### Table of defect formation energy, maximum shift of a host atom and outward shift of the neighbours for germanium vacancies

The table lists defect formation energy, maximum shift of a host atom and outward shift of the neighbours for 17 germanium vacancies. All values were calculated with PBE in VASP.

\begin{tabular}{lrrrrr}
\hline
crystal & crystal structure & defect & defect formation energy (eV) & max. shift of a host atom (Å) & mean outward shift of neighbours (Å) \\
\hline
GeO2 & P4\_2/mnm & Ge vacancy, −2\% biaxial strain in the (001) plane, cell of 23 atoms & 10.90 & 0.09 & 0.071 \\
SiGe2SnO8 & Cmm2 & Ge vacancy (site 1 of 2), cell of 23 atoms & 9.91 & 0.17 & 0.101 \\
MgZnGe2O6 & R3 & Ge vacancy (site 1 of 2), cell of 39 atoms & 9.88 & 0.38 & 0.263 \\
TiGeO4 & P-42\_1m & Ge vacancy, cell of 23 atoms & 9.87 & 0.50 & 0.171 \\
SiGe5N8 & F-43m & Ge vacancy (4-fold site), cell of 27 atoms & 7.81 & 0.24 & 0.234 \\
Ge3N4 & I-43d & Ge vacancy, cell of 27 atoms & 7.54 & 0.10 & 0.028 \\
Si2GeC3 & P3m1 & Ge vacancy, cell of 23 atoms & 5.84 & 0.18 & 0.167 \\
Si7Ge3 & R3m & Ge vacancy (site 3 of 3), cell of 29 atoms & 3.48 & 0.61 & -0.350 \\
Si3Ge & R3 & Ge vacancy (site 2 of 3), cell of 23 atoms & 3.38 & 0.40 & -0.161 \\
Si5Ge6Sn & Pm & Ge vacancy (site 5 of 6), cell of 23 atoms & 3.22 & 0.28 & -0.159 \\
Ni6SiGe & P4/mmm & Ge vacancy, cell of 31 atoms & 3.00 & 0.06 & -0.017 \\
Si3Ge3Sn & Imm2 & Ge vacancy (site 3 of 6), cell of 27 atoms & 2.73 & 1.14 & -0.170 \\
Si2Ge3Sn & Imm2 & Ge vacancy (next to 2 Ge and 2 Si), cell of 29 atoms & 2.71 & 0.47 & -0.289 \\
Ge & P6\_3/mmc & Ge vacancy (site 2 of 2), cell of 31 atoms & 2.16 & 0.28 & -0.268 \\
Ti4Si3Ge & Fmmm & Ge vacancy, cell of 31 atoms & 1.79 & 0.10 & -0.055 \\
Si3Ge4Sn & R3m & Ge vacancy (site 4 of 4), cell of 31 atoms & 1.00 & 0.41 & -0.341 \\
Si4GeC3 & Amm2 & Ge vacancy, cell of 31 atoms & -0.82 & 0.45 & -0.278 \\
\hline
\end{tabular}

A larger outward shift of the neighbours mostly goes with a higher defect formation energy in this table. Compare the Ge vacancy in Ti4Si3Ge with the Ge vacancy in Si7Ge3. The Ge vacancy in Ti4Si3Ge has the larger outward shift of the neighbours (-0.055 Å against -0.350 Å), but its defect formation energy is lower (1.79 eV against 3.48 eV). The Ge vacancy in SiGe5N8 and the Ge vacancy in GeO2 also break the trend. The Ge vacancy in SiGe5N8 has the larger outward shift of the neighbours (0.234 Å against 0.071 Å), but its defect formation energy of 7.81 eV is lower than the 10.90 eV of the Ge vacancy in GeO2. All defects are neutral. Energies refer to exchange of atoms with the pure elements.